# Point defects in crystals that contain platinum: defect formation energy and outward shift of the neighbours

The table lists the defect formation energy and outward shift of the neighbours of 10 point defects in crystals that contain platinum. All values were calculated with PBEsol in VASP.

```
crystal	crystal structure	defect	defect formation energy (eV)	mean outward shift of neighbours (Å)
Pd5PtSi3	Amm2	Si-on-Pd antisite (site 2 of 3), cell of 27 atoms	2.49	0.13
AlInPt	half-Heusler	Al-on-Pt antisite, cell of 24 atoms	2.01	0.08
TiPtSn	half-Heusler	Ti vacancy, cell of 23 atoms	3.93	0.07
Pt2SnSe3S3	–	Se vacancy (site 3 of 3), sheet, cell of 26 atoms	1.98	0.05
PdPt3Si3Ge	Pm	Si vacancy (next to 2 Pd, 4 Pt and 2 Si), cell of 31 atoms	1.32	0.01
InPt5P	P4/mmm	Pt vacancy (12-fold site), cell of 27 atoms	0.73	-0.04
AlGaPt10P2	Pmmm	Pt vacancy (site 2 of 4), cell of 27 atoms	1.23	-0.05
PdPt	R-3m	Pd vacancy, cell of 31 atoms	1.12	-0.06
FeCo2Ni4Pt	P-4m2	Pt vacancy, cell of 31 atoms	2.18	-0.06
Ga3Pt5	Cmmm	Pt vacancy (next to 6 Ga and 7 Pt), cell of 31 atoms	0.09	-0.07
```

A larger outward shift of the neighbours usually goes with a higher defect formation energy in this table. The trend fails for the Si vacancy in PdPt3Si3Ge against the Pt vacancy in FeCo2Ni4Pt. Outward shift of the neighbours: 0.01 Å and −0.06 Å. Defect formation energy: 1.32 eV and 2.18 eV. The defect formation energy of the Si vacancy in PdPt3Si3Ge is lower despite the larger outward shift of the neighbours.